Crystals of space group P4/mmm that contain lead: density of states near the Fermi level and volume per atom

Listed: density of states near the Fermi level and volume per atom of 7 crystals of space group P4/mmm that contain lead. All values were calculated with vdW-DF-cx in SIESTA.

```
crystal	DOS within 0.2 eV of the Fermi level (states/eV per atom)	volume per atom (Å³)
TlPt5Pb	0.4	18.5
InPt5Pb	0.4	18.2
SrNb2PbO6	0.3	13.2
Pt5PbSb	0.7	18.5
YPbPS	0.1	24.1
Pt5SnPb	0.3	18.2
TiTaPb2O6	0.3	12.8
```

- The volume per atom is of no clear help in judging the density of states near the Fermi level for these crystals.
- Of all entries, the volume per atom is largest for YPbPS, at 24.1 Å³, and smallest for TiTaPb2O6, at 12.8 Å³.
- InPt5Pb (volume per atom 18.2 Å³, density of states near the Fermi level 0.4 states/eV per atom) and Pt5PbSb (volume per atom 18.5 Å³, density of states near the Fermi level 0.7 states/eV per atom) match in the one property but not in the other.